Calculated values of density, minimum optical phonon frequency, maximum zone-centre phonon frequency without LO shift and lattice thermal conductivity at 300 K, crystals that contain antimony

This table collects calculated density, minimum optical phonon frequency, maximum zone-centre phonon frequency without LO shift and lattice thermal conductivity at 300 K for 6 crystals that contain antimony. The calculations used r2SCAN and were carried out in the unnamed code.

| crystal | density (g/cm³) | min. optical phonon at Γ (cm⁻¹) | max. phonon at Γ, no LO shift (cm⁻¹) | lattice thermal conductivity at 300 K (W/(m K)) |
|---|---|---|---|---|
| In2SbAs (Pmn2_1) | 5.6 | 40.31 | 211.54 | 11.4 |
| Ga6Sb5P (Pmm2) | 5.4 | 46.81 | 337.94 | 17.7 |
| GaSb (R-3m) | 5.5 | 41.91 | 247.36 | 20.8 |
| Al5InSb6 (P3m1) | 4.5 | 29.18 | 328.62 | 21.6 |
| Ga6SbAs4P (P3m1) | 5.2 | 36.29 | 353.96 | 23.6 |
| AlIn2SbP2 (P3m1) | 4.5 | 47.53 | 424.23 | 34.5 |

A mean density of 4.9 g/cm³ is found for the 3 crystals that contain indium. The other crystals average 5.4 g/cm³. Crystals with a higher density tend to have a lower lattice thermal conductivity at 300 K, though not without exception. Compare GaSb and Ga6Sb5P: the density is 5.5 g/cm³ for GaSb and 5.4 g/cm³ for Ga6Sb5P, so GaSb has the higher density. Its lattice thermal conductivity at 300 K is nevertheless higher, at 20.8 W/(m K) against 17.7 W/(m K).